### Results for crystals that contain sulfur: volume per atom, band gap and density

Calculations with revPBE+D3(BJ) in VASP provided the volume per atom, band gap and density of the 9 crystals that contain sulfur collected in the following table.

| crystal | volume per atom (Å³) | band gap (eV) | density (g/cm³) |
|---|---|---|---|
| AlAgSeS (R3m) | 22.68 | 0.0 | 4.5 |
| Cu2ZnSnS4 (I-42m) | 19.33 | 0.2 | 4.7 |
| Se2S (C2) | 22.51 | 0.8 | 4.7 |
| NaAlSeS (R3m) | 24.60 | 1.1 | 2.7 |
| SeS2 (C2) | 22.06 | 1.2 | 3.6 |
| AlGaS3 (R-3) | 17.23 | 1.8 | 3.7 |
| CaS (rock salt) | 22.12 | 2.3 | 2.7 |
| CaS (P6_3/mmc) | 27.25 | 2.8 | 2.2 |
| CaS (zinc blende) | 30.14 | 4.0 | 2.0 |

The table shows a tendency for the band gap to decrease as the density increases, such that crystals with a higher density mostly have a smaller band gap. AlGaS3 and NaAlSeS do not follow the tendency. The density is 3.7 g/cm³ for AlGaS3 and 2.7 g/cm³ for NaAlSeS, so higher for AlGaS3, while the band gap of AlGaS3 (1.8 eV) is larger than that of NaAlSeS (1.1 eV). The band gap ranges from 0.0 eV for AlAgSeS to 4.0 eV for CaS (zinc blende). The 3 crystals that contain calcium have a mean band gap of 3.0 eV, while the remaining crystals have a mean of 0.8 eV.